The values in this table are calculated work function, surface energy, mean nearest-neighbour distance and band gap for 13 films that contain aluminium, obtained with r2SCAN as implemented in the unnamed plane-wave code.

```
crystal,crystal structure,film,work function (eV),surface energy (J/m²),mean nearest-neighbour distance (Å),band gap (eV)
Sc4AlInN6(010),C2/m,4.7 Å,3.117,3.2,2.13,0.00
BaAl4(100),I4/mmm,11.3 Å,3.474,0.8,2.85,0.00
Zr2Al(101),I4/mcm,8.5 Å,3.611,1.8,2.81,0.00
MgAl5(010),C2/m,8.8 Å,3.667,1.0,2.75,0.00
Ta2AlC(11-20),P6_3/mmc,4.6 Å,3.860,2.8,2.27,0.00
Hf2AlN(10-10),P6_3/mmc,13.7 Å,3.908,2.6,2.38,0.00
NbAl5(10-10),P6_322,13.0 Å,3.946,1.8,2.73,0.00
Ti3Al2Mo(10-10),P-3m1,7.7 Å,3.967,2.4,2.66,0.00
AlIn6(100),C2/m,11.7 Å,3.995,0.4,3.08,0.00
AlAg8(100),I4/mmm,12.8 Å,4.129,1.1,2.81,0.00
AlNi(11-20),R-3m,5.5 Å,4.332,1.9,2.41,0.00
AlRh(110),CsCl type,4.2 Å,4.836,2.2,2.53,0.00
AlAgO2(10-10),R-3m,6.7 Å,5.421,2.7,1.90,0.00
```

Sc4AlInN6(010) has the highest surface energy, 3.2 J/m², while AlIn6(100) has the lowest, 0.4 J/m². Crystals with a higher surface energy mostly have a smaller mean nearest-neighbour distance. Ti3Al2Mo(10-10) and AlNi(11-20) go against this tendency. The surface energy of Ti3Al2Mo(10-10) is higher (2.4 J/m² against 1.9 J/m²), yet its mean nearest-neighbour distance is larger: 2.66 Å against 2.41 Å.